**Crystals of two elements: elastic constant C12, shear modulus and mean nearest-neighbour distance**

For this part of the report, 8 crystals of two elements were calculated with WC in GPAW, and their elastic constant C12, shear modulus and mean nearest-neighbour distance are given in the table.

| crystal | C12 (GPa) | shear modulus (GPa) | mean nearest-neighbour distance (Å) |
|---|---|---|---|
| MgTe (wurtzite) | 30.91 | 11 | 2.7862 |
| ZnTe (zinc blende) | 40.65 | 24 | 2.6231 |
| ZnAu (CsCl type) | 137.36 | 25 | 2.7195 |
| InAs (wurtzite) | 43.13 | 26 | 2.6306 |
| TiC (zinc blende) | 163.55 | 35 | 2.0303 |
| NbAs (I4_1md) | 152.79 | 95 | 2.6067 |
| NbP (I4_1md) | 164.68 | 114 | 2.5212 |
| WO3 (ReO3 type) | 46.05 | 131 | 1.9013 |

The largest mean nearest-neighbour distance in the table was found for MgTe, at 2.7862 Å, while the smallest mean nearest-neighbour distance was that of WO3, at 1.9013 Å. I found that a higher shear modulus usually went together with a smaller mean nearest-neighbour distance. ZnAu and ZnTe went against this. With 25 GPa, ZnAu had a higher shear modulus than ZnTe, which had 24 GPa. Even so, the mean nearest-neighbour distance of ZnAu, 2.7195 Å, was larger than that of ZnTe, 2.6231 Å.